**Minimum direct gaps of crystals that contain germanium**

With PBEsol in Quantum ESPRESSO, the minimum direct gaps were calculated for 14 crystals that contain germanium. The table collects the results. The geometries come from an earlier relaxation with LDA. The mean atomic mass is not a result of the calculations. It follows directly from the chemical formula.

| crystal | minimum direct gap (eV) | mean atomic mass (u) |
|---|---|---|
| Si2GeN4 (R3m) | 2.66 | 26.40 |
| Ge3N4 (P6_3/m) | 2.35 | 39.13 |
| Si9Ge (R3m) | 1.40 | 32.54 |
| MgGeN2 (Pna2_1) | 2.95 | 31.24 |
| Si4GeC5 (R3m) | 2.58 | 24.50 |
| Si2GeN4 (P2_1/m) | 3.94 | 26.40 |
| ZrGeO3 (cubic perovskite) | 1.81 | 42.37 |
| Si3Ge3N8 (R3) | 3.23 | 29.59 |
| Zr3GeO8 (Pmm2) | 2.24 | 39.52 |
| GeO2 (P3_121) | 3.59 | 34.88 |
| Si7Ge (R3m) | 1.30 | 33.65 |
| GeO2 (rutile) | 1.90 | 34.88 |
| Si3Ge5 (R3m) | 0.57 | 55.93 |
| SiGe2 (Pmn2_1) | 0.45 | 57.78 |

Across the table, a smaller minimum direct gap is mostly found in crystals whose mean atomic mass is higher. Not every pair follows this. Ge3N4 has a higher mean atomic mass than Si9Ge, 39.13 u against 32.54 u, yet its minimum direct gap is larger: 2.35 eV against 1.40 eV. Of all entries, Si2GeN4 (P2_1/m) has the largest minimum direct gap (3.94 eV) and SiGe2 the smallest (0.45 eV).